### Results for crystals of space group R-3m that contain selenium: minimum direct gap and lattice parameter a

Calculated with r2SCAN+D3(BJ) in VASP, the minimum direct gap and lattice parameter a of 11 crystals of space group R-3m that contain selenium are collected in the table below.

```
crystal   minimum direct gap (eV)  a (Å)
Bi2Se3                       0.62   4.14
Sb2TeSe2                     0.58   4.11
GaSe                         1.30   3.76
Bi2TeSe2                     0.99   4.23
SnSe2                        0.82   3.82
Sb2Se3                       0.15   4.02
Sb2Te2Se                     0.18   4.19
BSe                          3.27   3.25
LiSbSe2                      0.86   4.01
HfSe2                        1.76   3.75
ZrSe2                        1.38   3.79
```

Of all entries, BSe has the largest minimum direct gap, at 3.27 eV, and Sb2Se3 the smallest, at 0.15 eV. Where the lattice parameter a is larger, the minimum direct gap tends to be smaller. One exception is Bi2TeSe2: its lattice parameter a is larger than that of Sb2Se3 (4.23 Å against 4.02 Å), yet its minimum direct gap is larger (0.99 eV against 0.15 eV). A mean minimum direct gap of 0.44 eV is found for the 4 crystals that contain antimony, against 1.45 eV for the others.